# Crystals of space group R3m, computed Young's modulus, electronic permittivity, minimum direct gap and elastic constant C33

Below are 10 crystals of space group R3m. For each, Young's modulus, electronic permittivity, minimum direct gap and elastic constant C33 were calculated with PBE, using the unnamed plane-wave code.

| crystal | Young's modulus (GPa) | electronic relative permittivity | minimum direct gap (eV) | C33 (GPa) |
|---|---|---|---|---|
| Sc3AlInN5 | 298.0 | 9.0 | 1.680 | 407.3 |
| YSc2InN4 | 268.6 | 9.8 | 1.579 | 348.2 |
| Al5AsP4 | 114.5 | 8.4 | 2.292 | 157.6 |
| Al2CS | 143.1 | 7.0 | 1.824 | 140.3 |
| Be3CdTe2S2 | 81.4 | 6.7 | 1.380 | 132.4 |
| MgBe3Te2S2 | 85.3 | 6.0 | 1.765 | 129.9 |
| SrCaNCl | 79.7 | 4.7 | 2.148 | 95.9 |
| LiYTe2 | 10.8 | 5.3 | 2.060 | 22.9 |
| CsKPtBr3Cl3 | 11.6 | 3.3 | 1.667 | 17.6 |
| CsRbPtBr3Cl3 | 12.4 | 3.3 | 1.715 | 16.3 |

- Sc3AlInN5 has the highest Young's modulus in the table, 298.0 GPa. The lowest Young's modulus belongs to LiYTe2, with 10.8 GPa.
- Where the Young's modulus is higher, the elastic constant C33 is mostly higher too.
- CsRbPtBr3Cl3 does not follow this. Its Young's modulus is higher than that of LiYTe2, 12.4 GPa against 10.8 GPa. Yet its elastic constant C33 is lower: 16.3 GPa against 22.9 GPa.
- Split the table by whether the crystals contain nitrogen. The 3 that do have a mean Young's modulus of 215.4 GPa. The others have a mean of 65.6 GPa.